Volume per atom and net spin moment per atom of crystals of space group R-3m

The table holds volume per atom and net spin moment per atom for 15 crystals of space group R-3m. The values come from PBE+U calculations run in VASP.

| crystal | volume per atom (Å³) | net moment per atom (μB) |
|---|---|---|
| Ca4CrRe2O12 | 12.0 | 0.1 |
| MnRe6Pb2O18 | 13.6 | 0.3 |
| Gd2Cr15Fe2 | 13.7 | 1.0 |
| Sr2VTeO6 | 14.1 | 0.0 |
| BaCr3NiO8 | 14.7 | 0.6 |
| BaV3CoO8 | 15.2 | 0.5 |
| Rb2Ni3SnF12 | 16.5 | 0.1 |
| CoAg5F8 | 16.7 | 0.3 |
| Rb2ZrNi3F12 | 16.8 | 0.1 |
| K2ZrCo3F12 | 17.3 | 0.2 |
| Cs4Mn3CoF12 | 17.8 | 0.1 |
| Cs4SrNi3F12 | 18.3 | 0.3 |
| Cs4CaFe3F12 | 18.3 | 0.2 |
| Rb2ZrMn3F12 | 19.0 | 0.3 |
| Eu4YGa15 | 21.5 | 0.0 |

Here net spin moment per atom and volume per atom vary without a clear connection. Mean volume per atom: 13.9 Å³ for the 5 crystals that contain oxygen, 17.6 Å³ for the rest.